Density and lattice parameter a of crystals with the rock-salt structure

The table lists the density and lattice parameter a of 12 crystals with the rock-salt structure. All values were calculated with SevenNet-0 in SevenNet.

| crystal | density (g/cm³) | a (Å) |
|---|---|---|
| MgS | 2.63 | 5.22 |
| ScS | 3.59 | 5.22 |
| MgSe | 4.09 | 5.51 |
| MgTe | 4.73 | 5.98 |
| ZnS | 4.85 | 5.11 |
| ZrP | 5.44 | 5.30 |
| InP | 5.72 | 5.53 |
| SnTe | 6.21 | 6.41 |
| InAs | 6.62 | 5.75 |
| PbTe | 7.85 | 6.57 |
| MoN | 8.84 | 4.36 |
| YbO | 11.75 | 4.75 |

The largest value of the density is 11.75 g/cm³, for YbO. The smallest is 2.63 g/cm³, for MgS. Knowing the density does not help to predict the lattice parameter a in this set.